Calculated formation energy, minimum optical phonon frequency and bulk modulus of crystals of space group Immm that contain platinum

Using PET-OMat-S as implemented in UPET, the formation energy, minimum optical phonon frequency and bulk modulus were computed for 12 crystals of space group Immm that contain platinum. The table summarizes these values.

```
crystal      formation energy (eV/atom)  min. optical phonon at Γ (cm⁻¹)  bulk modulus (GPa)
MnCoNi5Pt                         -0.09                               88               180.8
Co2PtSi6                          -0.46                               97               166.7
Mn2Pt                             -0.17                              148               179.6
Pd2Pt4Si2Ge                       -0.61                               62               171.8
Fe2CoPt                           -0.05                               54               177.0
Al6Co2Pt                          -0.50                               87               119.0
Pt4Ru                              0.00                               74               248.9
CoPt2Si6                          -0.45                               85               154.5
MnNi5PtRu                         -0.03                               92               185.2
Pt2Os                              0.13                              100               283.2
Ni4PtSi10                         -0.36                               67               149.6
Co2PtGe6                          -0.20                               76               118.2
```

The formation energy and the bulk modulus tend to rise together: most crystals with a higher formation energy also have a higher bulk modulus. The comparison of Co2PtGe6 with Pd2Pt4Si2Ge runs against this pattern. Although Co2PtGe6 has a higher formation energy (-0.20 eV/atom versus -0.61 eV/atom), its bulk modulus of 118.2 GPa is lower than that of Pd2Pt4Si2Ge (171.8 GPa).